Crystals with the zinc-blende structure: elastic constant C12, density and longitudinal speed of sound

This table lists the elastic constant C12, density and longitudinal speed of sound of 8 crystals with the zinc-blende structure, calculated with MACE-MPA-0 in MACE.

\begin{tabular}{lrrr}
\hline
crystal & C12 (GPa) & density (g/cm³) & longitudinal speed of sound (km/s) \\
\hline
TiC & 172 & 3.80 & 8.580 \\
ZnS & 60 & 4.00 & 5.294 \\
SiSn & 57 & 4.47 & 4.840 \\
BAs & 137 & 5.13 & 7.366 \\
CdSe & 34 & 5.24 & 3.250 \\
ZnTe & 38 & 5.37 & 3.702 \\
CuI & 33 & 5.62 & 3.175 \\
HgS & 43 & 7.12 & 3.105 \\
\hline
\end{tabular}

As a tendency, the longitudinal speed of sound is higher for crystals whose elastic constant C12 is higher. The tendency does not hold for HgS and CdSe. Although the elastic constant C12 of HgS is higher (43 GPa compared with 34 GPa), its longitudinal speed of sound, 3.105 km/s, is lower than that of CdSe, 3.250 km/s. TiC shows the highest elastic constant C12 in the set, 172 GPa, while CuI shows the lowest, 33 GPa.